Results for crystals of three elements (transverse speed of sound, minimum optical phonon frequency and mean nearest-neighbour distance)

I calculated the transverse speed of sound, minimum optical phonon frequency and mean nearest-neighbour distance of 17 crystals of three elements with PET-MAD-S 1.6, using UPET, and the values are collected in the table below.

| crystal | transverse speed of sound (km/s) | min. optical phonon at Γ (cm⁻¹) | mean nearest-neighbour distance (Å) |
|---|---|---|---|
| Si3SnC4 (P-43m) | 5.92 | 232 | 1.945 |
| Si7PbC8 (P3m1) | 5.61 | 61 | 1.902 |
| Ti4SiC3 (P6_3/mmc) | 5.44 | 75 | 2.188 |
| Sc5InN6 (Cmmm) | 5.40 | 157 | 2.232 |
| Ti2SiC (R-3m) | 4.92 | 209 | 2.263 |
| ZrMoN2 (Pnnm) | 4.40 | 63 | 2.235 |
| Ta2Al5Cu (P4/mmm) | 3.81 | 72 | 2.696 |
| HfMo2N3 (Cm) | 3.77 | 94 | 2.174 |
| Ga3In2N5 (R3m) | 3.46 | 60 | 1.992 |
| HfTa3C2 (C2/m) | 2.87 | 110 | 2.199 |
| BaAlGe (P-6m2) | 2.79 | 64 | 2.878 |
| ScAlP2 (P-4m2) | 2.68 | 114 | 2.438 |
| Ge3SnS4 (C2/m) | 2.64 | -102 | 2.604 |
| Sr2BiH (P4/mmm) | 2.21 | 50 | 2.845 |
| CdSiAs2 (P3m1) | 2.17 | 52 | 2.407 |
| LaZn3Si2 (P6/mmm) | 2.16 | 67 | 2.672 |
| KAgBr2 (P-3m1) | 1.41 | 55 | 3.013 |

I get the highest transverse speed of sound for Si3SnC4 (5.92 km/s) and the lowest transverse speed of sound for KAgBr2 (1.41 km/s). As far as I can see, transverse speed of sound tends to drop as mean nearest-neighbour distance rises in this set. An exception I noticed is Sc5InN6: its mean nearest-neighbour distance of 2.232 Å is above the 1.992 Å of Ga3In2N5, but its transverse speed of sound, 5.40 km/s, is higher than the 3.46 km/s I get for Ga3In2N5. Among the 5 crystals that contain carbon, the mean transverse speed of sound is 4.95 km/s, compared with 3.08 km/s for the remaining ones. With a mean nearest-neighbour distance of 2.188 Å, Ti4SiC3 is close to HfTa3C2 at 2.199 Å. Their transverse speeds of sound, though, are 5.44 km/s and 2.87 km/s. I should explain the minus signs in the phonon table. Each one marks an imaginary frequency, which means the structure would not stay in this form.